**Young's modulus and longitudinal speed of sound for a set of crystals that contain cobalt**

The table lists the Young's modulus and longitudinal speed of sound of 13 crystals that contain cobalt. All values were calculated with EAM in LAMMPS.

| crystal | structure | Young's modulus (GPa) | longitudinal speed of sound (km/s) |
|---|---|---|---|
| CoCuAu2 | C2/m | 111.3 | 3.74 |
| CoPt | Pmma | 144.6 | 4.21 |
| CoCu2Ag | P2 | 85.2 | 4.26 |
| Fe2Co2Pt | R3m | 122.9 | 4.29 |
| CoNiPt2 | I-4m2 | 164.6 | 4.32 |
| CoCuAg2 | R3m | 109.4 | 4.32 |
| Co2CuPt | Pmmm | 144.6 | 4.34 |
| CoNiPd4 | P4/nmm | 151.1 | 4.84 |
| CoNiPd | I4mm | 150.5 | 4.90 |
| Fe3Co3Ni2 | P2/m | 138.1 | 5.07 |
| CoNi3Cu4 | R3m | 179.1 | 5.12 |
| FeCo7 | Cmm2 | 162.7 | 5.48 |
| Fe6Co5Ni | Pmmm | 170.5 | 5.60 |

In most cases, a higher Young's modulus goes with a higher longitudinal speed of sound. The tendency fails for CoNiPt2 and Fe3Co3Ni2. Of the two, CoNiPt2 has the higher Young's modulus, with 164.6 GPa against 138.1 GPa. But the longitudinal speed of sound of CoNiPt2 is lower: 4.32 km/s against 5.07 km/s. At the top of the range in Young's modulus stands CoNi3Cu4, with 179.1 GPa. At the bottom stands CoCu2Ag, with 85.2 GPa. CoNiPt2 and FeCo7 have nearly the same Young's modulus, 164.6 GPa and 162.7 GPa. Their longitudinal speed of sound differs clearly, 4.32 km/s against 5.48 km/s.